Crystals of space group P31m, calculated volume per atom and lattice parameter c

Below are the volume per atom and lattice parameter c of 13 crystals of space group P31m. The values come from PBE calculations done in CP2K, not from measurement.

| crystal | volume per atom (Å³) | c (Å) |
|---|---|---|
| SiGe6Sn5 | 28.68 | 7.1114 |
| GaIn5As3P3 | 27.21 | 6.9888 |
| Si6GeSn5 | 27.05 | 6.9770 |
| Al6Sb3As2P | 26.36 | 6.9200 |
| GaIn5P6 | 25.67 | 6.8374 |
| PtSn2 | 24.05 | 5.7751 |
| Si6Ge5Sn | 23.01 | 6.6184 |
| Al3Ga2InP6 | 21.77 | 6.4762 |
| Al5GaP6 | 20.95 | 6.3961 |
| AlGa2In3N6 | 13.84 | 5.5652 |
| B6Sb2PN3 | 11.06 | 5.2229 |
| B6As2PN3 | 9.53 | 4.9800 |
| B6AsP2N3 | 9.18 | 4.9246 |

As a rule, the volume per atom tends to be larger where the lattice parameter c is larger. An example that does not fit is Al3Ga2InP6, whose lattice parameter c (6.4762 Å) is larger than that of PtSn2 (5.7751 Å), although its volume per atom (21.77 Å³) is smaller than that of PtSn2 (24.05 Å³). SiGe6Sn5 has the largest lattice parameter c in the table, 7.1114 Å, and B6AsP2N3 the smallest, 4.9246 Å.